Molybdenum-doped crystals that contain oxygen: maximum atomic spin moment, substitution energy and gap between filled and empty levels

The maximum atomic spin moment, substitution energy and gap between filled and empty levels of 7 molybdenum-doped crystals that contain oxygen were computed at the PBE level with VASP. The table below collects the results.

| crystal | crystal structure | defect | max. spin moment of an atom (μB) | substitution energy (eV) | gap between filled and empty levels (eV) |
|---|---|---|---|---|---|
| Sb2AsPO10 | C2 | Mo-doped, cell of 28 atoms | 0.786 | -1.904 | 0.113 |
| GaInO3 | R32 | Mo-doped, cell of 40 atoms | 2.260 | 0.673 | 0.000 |
| V2ZnO6 | C2 | Mo-doped, cell of 36 atoms | 0.335 | 1.711 | 0.000 |
| Ta2O5 | Cmmm | Mo-doped, cell of 28 atoms | 0.782 | 3.563 | 0.472 |
| TaNbO5 | Cm | Mo-doped, cell of 28 atoms | 0.768 | 2.994 | 0.448 |
| VO | R-3m | Mo-doped, cell of 32 atoms | 2.141 | 2.789 | 0.000 |
| ScAl2InO6 | R3 | Mo-doped, cell of 40 atoms | 2.423 | 5.957 | 0.562 |

As a tendency, the substitution energy was higher for crystals with a larger gap between filled and empty levels. Against this tendency, the substitution energy of Mo-doped Sb2AsPO10 (-1.904 eV) was lower than that of Mo-doped V2ZnO6 (1.711 eV), even though its gap between filled and empty levels was larger (0.113 eV against 0.000 eV). Only neutral defects were considered, with energies for atoms exchanged with the pure elements.